The energy above the bulk and layer spacing below were calculated for 9 sheets that contain chlorine with PET-OMat-S+D3(BJ), using UPET.

| crystal | form | energy above the bulk (J/m²) | layer spacing (Å) |
|---|---|---|---|
| Zn3CdCl8 | 2 layers | 0.21 | 5.865 |
| ZrCl2 | 5 layers | 0.33 | 6.454 |
| CaMg2Cl6 | 2 layers | 0.21 | 5.847 |
| NiICl | 2 layers | 0.35 | 5.910 |
| Mg2ZnCl6 | 2 layers | 0.21 | 5.861 |
| CaCdCl4 | 2 layers | 0.20 | 5.826 |
| Zn2NCl | 2 layers | 0.36 | 6.472 |
| CdCl2 | 4 layers | 0.20 | 5.872 |
| Bi4AsTe4Cl | 2 layers | 0.42 | 9.756 |

In most cases, a crystal with a higher energy above the bulk also has a larger layer spacing. CaMg2Cl6 goes against this: its energy above the bulk is higher than that of CdCl2 (0.21 J/m² against 0.20 J/m²), yet its layer spacing is smaller (5.847 Å against 5.872 Å).